Calculated mean nearest-neighbour distance, density and formation energy of crystals of space group Cm

This entry records calculated mean nearest-neighbour distance, density and formation energy for 7 crystals of space group Cm. All values were obtained with r2SCAN as implemented in VASP 6.6.1.

\begin{tabular}{lrrr}
\hline
crystal & mean nearest-neighbour distance (Å) & density (g/cm³) & formation energy (eV/atom) \\
\hline
TiSn3TeSe3S4 & 2.58 & 4.86 & -0.61 \\
Al2GaBSb4 & 2.48 & 4.90 & 0.00 \\
Al2Ga3Sb4As & 2.58 & 4.94 & -0.28 \\
In2SbAs & 2.70 & 5.56 & -0.29 \\
FeRuSb2O6 & 1.99 & 6.17 & -1.24 \\
Zr3NbMo2N6 & 2.20 & 7.74 & -1.23 \\
ZrNb2Pb3O9 & 2.12 & 8.34 & -2.39 \\
\hline
\end{tabular}

Crystals with a larger mean nearest-neighbour distance tend to have a higher formation energy as well. Comparing In2SbAs with Al2GaBSb4 gives a counterexample. The mean nearest-neighbour distance is larger for In2SbAs (2.70 Å against 2.48 Å), while the formation energy is lower (−0.29 eV/atom against 0.00 eV/atom). The largest mean nearest-neighbour distance in the table belongs to In2SbAs, at 2.70 Å. The smallest belongs to FeRuSb2O6, at 1.99 Å.